We calculated the lattice parameter b and volume per atom of 11 crystals of space group Pm that contain germanium with RPBE, using SIESTA, and collect the values below.

\begin{tabular}{lrr}
\hline
crystal & b (Å) & volume per atom (Å³) \\
\hline
ZrTiSiGe & 3.81 & 17.517 \\
Co2Ni2Si3Ge & 3.19 & 12.736 \\
Co2Pd2Si3Ge & 3.28 & 14.008 \\
Mg3In3Ge2 & 4.32 & 24.108 \\
ZrVSiGe & 3.80 & 16.761 \\
Pt4Si3Ge & 3.67 & 16.140 \\
ZrHfSiGe & 3.90 & 18.548 \\
Co2Pt2Si3Ge & 3.42 & 14.161 \\
ZrTaSiGe & 3.89 & 17.562 \\
Ni4Si3Ge & 3.27 & 12.856 \\
Ru4Si3Ge & 3.01 & 14.341 \\
\hline
\end{tabular}

- The table shows a tendency for the volume per atom to rise along with the lattice parameter b.
- Compare Co2Pd2Si3Ge and Ru4Si3Ge: the lattice parameter b is 3.28 Å for Co2Pd2Si3Ge and 3.01 Å for Ru4Si3Ge, while the volume per atom is 14.008 Å³ and 14.341 Å³. Against the tendency, the volume per atom of Co2Pd2Si3Ge is smaller.
- The series Co2Ni2Si3Ge 12.736 Å³, Co2Pd2Si3Ge 14.008 Å³, Co2Pt2Si3Ge 14.161 Å³ replaces one element by the next heavier one in its group. The volume per atom grows each time.
- The volume per atom is largest for Mg3In3Ge2 at 24.108 Å³ and smallest for Co2Ni2Si3Ge at 12.736 Å³.